Point defects in crystals that contain oxygen: outward shift of the neighbours and maximum gap near the Fermi level

Below are outward shift of the neighbours and maximum gap near the Fermi level of 8 point defects in crystals that contain oxygen, calculated with PBE using Quantum ESPRESSO 7.5.

```
crystal    crystal structure                                      defect  mean outward shift of neighbours (Å)  max. gap near the Fermi level (eV)
SrCaC2O6              Pmc2_1                Ca vacancy, cell of 39 atoms                                  0.27                                5.23
YAl3O6                  C2/m  Al vacancy (6-fold site), cell of 29 atoms                                  0.23                                4.53
MgO                rock salt                Mg vacancy, cell of 53 atoms                                  0.12                                4.49
Zr3GeO8                I-42m  Zr vacancy (4-fold site), cell of 23 atoms                                  0.06                                3.50
Li2TaNbO6                 R3   O vacancy (site 2 of 2), cell of 39 atoms                                  0.06                                3.00
HfTiO4                    Pc   O vacancy (site 1 of 4), cell of 23 atoms                                  0.01                                2.28
GeSn3O8                 C2/m   O vacancy (site 1 of 3), cell of 35 atoms                                  0.03                                1.08
Zn2CdO3                 P3m1   O vacancy (site 1 of 6), cell of 35 atoms                                 -0.22                                0.53
```

Where the maximum gap near the Fermi level is larger, the outward shift of the neighbours is mostly larger as well. The O vacancy in HfTiO4 breaks the pattern relative to the O vacancy in GeSn3O8, with a larger maximum gap near the Fermi level (2.28 eV vs 1.08 eV) but a smaller outward shift of the neighbours (0.01 Å vs 0.03 Å). The Ca vacancy in SrCaC2O6 has the largest maximum gap near the Fermi level (5.23 eV), the O vacancy in Zn2CdO3 the smallest (0.53 eV).